## Computed minimum direct gaps of crystals that contain yttrium

I ran PBEsol calculations in SIESTA 5.4.2 for 9 crystals that contain yttrium, and the table gives the minimum direct gaps that came out of them. For the structures themselves I relied on a prior relaxation with PBE. The mean atomic mass is not a result of the calculations. It follows from the formula.

```
crystal   structure  minimum direct gap (eV)  mean atomic mass (u)
YHO2           Pnma                     4.70                 30.48
LaYO3          P3m1                     4.35                 55.16
LuYAl2O6     P4/mmm                     3.15                 41.38
YScO3        I4/mcm                     2.98                 36.37
YNbSi2O8      I-4m2                     2.60                 30.50
YAl2BiO6        R32                     2.52                 44.78
LaYAl2O6         Pm                     2.17                 37.78
YScAl2N4       Cmmm                     0.71                 30.48
YGa3N4         R-3m                     0.70                 44.26
```

The largest minimum direct gap in the table belongs to YHO2, at 4.70 eV, and the smallest to YGa3N4, at 0.70 eV. There is no clear tendency linking the minimum direct gaps and the mean atomic masses of these crystals. Compare YScAl2N4 with YGa3N4. With 0.71 eV and 0.70 eV, the two are almost alike in minimum direct gap, yet the mean atomic mass is 30.48 u for YScAl2N4 and 44.26 u for YGa3N4.